We take 8 point defects in crystals that contain titanium and compare their outward shift of the neighbours, density of states near the Fermi level and defect formation energy, calculated with r2SCAN using the unnamed code.

| crystal | crystal structure | defect | mean outward shift of neighbours (Å) | DOS within 0.4 eV of the Fermi level (states/eV per atom) | defect formation energy (eV) |
|---|---|---|---|---|---|
| Ti4TaC4 | I4/m | Ta vacancy, cell of 35 atoms | 0.09 | 0.35 | 4.625 |
| Ti10Si3Ge3 | P-62m | Ti vacancy (5-fold site), cell of 31 atoms | -0.01 | 0.66 | 3.323 |
| TiCoSi | P-62m | Co vacancy, cell of 26 atoms | 0.01 | 0.62 | 2.369 |
| TiNbSiGe | Cm | Ti vacancy, cell of 31 atoms | -0.08 | 0.47 | 2.178 |
| Ti2NiPtSi2 | Pmn2_1 | Pt-on-Ti antisite (11-fold site), cell of 24 atoms | 0.01 | 0.55 | 1.725 |
| Ti2TaVSi4 | Pmm2 | Ta vacancy, cell of 31 atoms | -0.01 | 0.54 | 1.633 |
| Hf2TiCN2 | I4/mmm | C-on-N antisite, cell of 30 atoms | -0.02 | 0.25 | 1.587 |
| HfTi2CN2 | I4/mmm | Hf-on-Ti antisite, cell of 30 atoms | 0.03 | 0.33 | -0.193 |

There is no clear pattern between defect formation energy and outward shift of the neighbours across these crystals. The Ta vacancy in Ti4TaC4 has the largest outward shift of the neighbours in the table, 0.09 Å, while the Ti vacancy in TiNbSiGe has the smallest, -0.08 Å. The mean outward shift of the neighbours is 0.03 Å for the 3 crystals that contain carbon and -0.02 Å for all the others. All defects here are neutral. Their energies are for atoms exchanged with the pure elements.